**Computed bulk modulus and longitudinal speed of sound of crystals that contain sulfur**

The following data cover 13 crystals that contain sulfur. For each, the table gives the bulk modulus and longitudinal speed of sound, calculated with PET-OMAD-S in UPET.

```
crystal     structure  bulk modulus (GPa)  longitudinal speed of sound (km/s)
TaNbSbPS2          Cm                  90                                4.68
Sc3PbS4         Pm-3m                  89                                5.26
GaCuSeS           P-4                  74                                4.76
LiGaS2          P-3m1                  66                                5.65
Zn6Se5S            Cm                  64                                4.44
CdPbSeS           R3m                  63                                3.57
Mg5TeSe3S          Cm                  60                                5.23
Cd6SeS5          P31m                  59                                4.01
CdHg2Se2S      Cmc2_1                  53                                3.17
Sn4S5            I4/m                  52                                4.01
Cd10Te8SeS         Pm                  42                                3.26
Ba5Se4S          Immm                  39                                3.69
NbAg3Te2S2       Cmm2                  26                                2.85
```

Of the crystals listed, LiGaS2 has the highest longitudinal speed of sound, at 5.65 km/s, and NbAg3Te2S2 has the lowest longitudinal speed of sound, at 2.85 km/s. Broadly, the bulk modulus follows the longitudinal speed of sound: a higher longitudinal speed of sound mostly goes with a higher bulk modulus. LiGaS2 and TaNbSbPS2 show an exception. The longitudinal speed of sound is higher for LiGaS2 (5.65 km/s, against 4.68 km/s for TaNbSbPS2), yet the bulk modulus of LiGaS2 is lower: 66 GPa against 90 GPa.